The 14 crystals that contain nitrogen in the table are listed with their formation energy, minimum optical phonon frequency and maximum zone-centre phonon frequency without LO shift. These were obtained from calculations with PET-OMat-S in UPET 0.3.1.

```
crystal    structure  formation energy (eV/atom)  min. optical phonon at Γ (cm⁻¹)  max. phonon at Γ, no LO shift (cm⁻¹)
NbRuN2         P-6m2                      -0.085                          -196.26                                 533.0
Ga4PN3         P-43m                      -0.295                           149.61                                 539.8
Y6ScInN8        P2/m                      -1.536                            89.85                                 558.6
AlIn4N5         C2/m                       0.044                            85.75                                 563.7
Ga4PN3          Amm2                      -0.278                            99.81                                 572.5
Zr2VCN2         P3m1                      -1.282                           125.64                                 596.5
YSc2In2N5        R3m                      -1.009                            77.10                                 596.7
TiRu3CN3        P3m1                       0.140                          -118.67                                 643.9
TaV5N6         P-6m2                      -1.189                            94.84                                 660.1
VW2N3            P-6                      -0.522                           126.31                                 675.9
Sc2InB2N5       R-3m                      -0.034                          -802.79                                 705.3
Hf2Si3N5      I4/mmm                      -0.605                          -313.57                                 737.1
Sr2NbGaN4       P4mm                      -0.790                           -53.03                                 788.5
GaB2SbN2        P3m1                       0.322                           101.06                                 935.7
```

In the table, GaB2SbN2 has the highest formation energy, at 0.322 eV/atom, and Y6ScInN8 has the lowest formation energy, at -1.536 eV/atom. In this table, the formation energy and the minimum optical phonon frequency show no clear relation. Averaged over the 3 crystals that contain vanadium, the formation energy is -0.998 eV/atom. Averaged over the others, it is -0.375 eV/atom.

A negative entry in the phonon table denotes an imaginary frequency. Its presence shows that the structure is not stable in this form. The calculations leave open whether each of these crystals can be made. Some have so far only been described on paper.